Crystals that contain iodine: band gap and longitudinal speed of sound

With PBE in CP2K, we calculate the band gap and longitudinal speed of sound of 8 crystals that contain iodine and list them below.

```
crystal            band gap (eV)  longitudinal speed of sound (km/s)
CsPbI2Cl (Pmmm)              2.4                                 2.1
TlI (rock salt)              2.1                                 1.9
CsGeI2Cl (Pmmm)              1.8                                 2.7
CsPbICl2 (P4/mmm)            1.6                                 2.7
CsPbI2Cl (P4/mmm)            1.5                                 2.5
InI (CsCl type)              1.1                                 2.2
CuI (zinc blende)            0.8                                 3.2
LaSc2S4I (P4/mmm)            0.6                                 4.7
```

- LaSc2S4I has the highest longitudinal speed of sound in the table, 4.7 km/s, and TlI has the lowest longitudinal speed of sound, 1.9 km/s.
- Crystals with a larger band gap mostly have a lower longitudinal speed of sound.
- CsGeI2Cl and InI break the tendency. The band gap is larger for CsGeI2Cl (1.8 eV, against 1.1 eV), while the longitudinal speed of sound is higher for CsGeI2Cl (2.7 km/s, against 2.2 km/s).